# Computed values of formation energy and c-axis phonon-limited resistivity at 300 K for crystals of space group P-6m2 that contain carbon

This table holds calculated formation energy and c-axis phonon-limited resistivity at 300 K for 17 crystals of space group P-6m2 that contain carbon. I ran the calculations in the unnamed code at the r2SCAN level.

| crystal | formation energy (eV/atom) | c-axis phonon-limited resistivity at 300 K (μΩ cm) |
|---|---|---|
| HfTaAlC | −0.720 | 39.66 |
| TaNbCN | −0.824 | 81.70 |
| Ti4InGeC2 | −0.875 | 38.43 |
| ZrHfC2 | −0.887 | 13.24 |
| TaAlMoC | −0.401 | 81.05 |
| AlWC2 | 0.081 | 9.55 |
| HfAlC2 | −0.145 | 15.55 |
| Ta2W3C5 | −0.261 | 155.66 |
| MgTi4InC2 | −0.697 | 88.38 |
| Ta2NbCN2 | −1.018 | 97.84 |
| ZrTaAlC | −0.702 | 55.34 |
| Nb2SiC | −0.357 | 119.86 |
| TaMo2CN2 | −0.702 | 15.14 |
| Nb5C2N3 | −0.935 | 183.57 |
| TaW2CN2 | −0.638 | 16.79 |
| AlMoC2 | 0.082 | 11.69 |
| V2CN | −0.874 | 7.80 |

The c-axis phonon-limited resistivity at 300 K and the formation energy do not appear to be related in any clear way here. The 6 crystals that contain aluminium have a mean formation energy of −0.301 eV/atom, the others one of −0.733 eV/atom. The formation energy of AlMoC2, 0.082 eV/atom, is the highest in the table, and that of Ta2NbCN2, −1.018 eV/atom, is the lowest.